# Density, formation energy and mean nearest-neighbour distance of crystals of space group Cm that contain arsenic

Here we list 14 crystals of space group Cm that contain arsenic together with their density, formation energy and mean nearest-neighbour distance. The values are results of SevenNet-l3i5 calculations that we run in SevenNet. The mean atomic mass is not a calculated result. It follows from the formula.

```
crystal	density (g/cm³)	formation energy (eV/atom)	mean atomic mass (u)	mean nearest-neighbour distance (Å)
AlGa2As2P	4.25	-0.43	58	2.41
Al3SbAs2	3.74	-0.36	59	2.54
Al2Ga3As5	4.45	-0.41	64	2.49
Ga4As3P	4.84	-0.35	67	2.43
AlGa2In2As5	4.92	-0.33	77	2.52
AlGaIn2As4	4.89	-0.33	78	2.54
AlGa2InSb2AsP	4.82	-0.25	79	2.52
Ga2InAs3	5.16	-0.30	80	2.52
GaIn2As2P	5.00	-0.29	80	2.49
AlGaIn4As5P	4.92	-0.30	80	2.56
Ga5InSb3As3	5.30	-0.22	88	2.56
GaIn5SbAs4P	5.20	-0.22	91	2.61
BiSb5As6	6.20	0.04	106	2.68
In3Sb2As	5.36	-0.15	110	2.76
```

In most cases, a higher mean atomic mass goes together with a larger mean nearest-neighbour distance. Compare GaIn2As2P with Al3SbAs2: GaIn2As2P has the higher mean atomic mass, 80 u against 59 u, while its mean nearest-neighbour distance of 2.49 Å is smaller than the 2.54 Å of Al3SbAs2.